**Calculated elastic constant C11, mean nearest-neighbour distance and longitudinal speed of sound for crystals of space group Pm-3m**

Here you find calculated elastic constant C11, mean nearest-neighbour distance and longitudinal speed of sound for 11 crystals of space group Pm-3m. The method is MACE-MPA-0, and the program is MACE 0.3.16. No calculation is needed for the mean atomic mass. The formula gives it.

```
crystal  C11 (GPa)  mean nearest-neighbour distance (Å)  mean atomic mass (u)  longitudinal speed of sound (km/s)
Ba3PbO          61                                2.996                 127.0                               3.145
Sr3PbO          81                                2.810                  97.2                               3.937
YSc3N           93                                2.506                  47.6                               5.298
Ca3PbO          95                                2.656                  68.7                               4.706
Sc3PbB         145                                2.538                  70.6                               4.954
Sc3AlO         157                                2.380                  35.6                               7.095
Sc3AlN         190                                2.387                  35.2                               7.872
MgCo3C         301                                2.042                  42.6                               6.426
Hf3CrN4        419                                2.234                  80.4                               5.676
AlCo3C         419                                2.013                  43.2                               7.089
Zr4CN3         498                                2.313                  52.4                               8.050
```

Crystals with a larger mean nearest-neighbour distance tend to have a lower elastic constant C11. Not all crystals follow it. Zr4CN3 has a larger mean nearest-neighbour distance than MgCo3C, 2.313 Å versus 2.042 Å. Its elastic constant C11, however, is higher: 498 GPa versus 301 GPa. Of the crystals listed, 3 contain carbon. Their elastic constant C11 averages 406 GPa, against 155 GPa for the others.